# Crystals that contain niobium: linear thermal expansion coefficient at 300 K, elastic constant C12, Young's modulus and elastic constant C44

The following table reports calculated linear thermal expansion coefficient at 300 K, elastic constant C12, Young's modulus and elastic constant C44 for 7 crystals that contain niobium. The calculations were made with PBEsol, and VASP was used throughout.

```
crystal                linear thermal expansion at 300 K (×10⁻⁶/K)  C12 (GPa)  Young's modulus (GPa)  C44 (GPa)
ZrNbC (R3m)                                                   4.72     115.65                 119.04      19.01
HfNbC (R3m)                                                   4.74     118.92                 142.56      22.66
NbRuSi (half-Heusler)                                         6.52     171.43                 151.51      67.17
NbAl (I4_1/amd)                                               8.01     162.90                 161.81      66.84
Nb7Au (Im-3m)                                                 7.46     146.96                 195.53      74.39
Ba2NbAlO6 (Fm-3m)                                             8.58     122.65                 260.90     128.20
NbGaFe2 (Heusler)                                             7.26     163.09                 314.08     131.84
```

Of the crystals in the table, Ba2NbAlO6 has the largest linear thermal expansion coefficient at 300 K, at 8.58 ×10⁻⁶/K, and ZrNbC the smallest, at 4.72 ×10⁻⁶/K. Crystals with a higher Young's modulus tend, on the whole, to have a larger linear thermal expansion coefficient at 300 K as well. An exception is found in NbGaFe2 and NbAl. The Young's modulus of NbGaFe2 is higher (314.08 GPa against 161.81 GPa), but its linear thermal expansion coefficient at 300 K, at 7.26 ×10⁻⁶/K, is smaller than that of NbAl, at 8.01 ×10⁻⁶/K.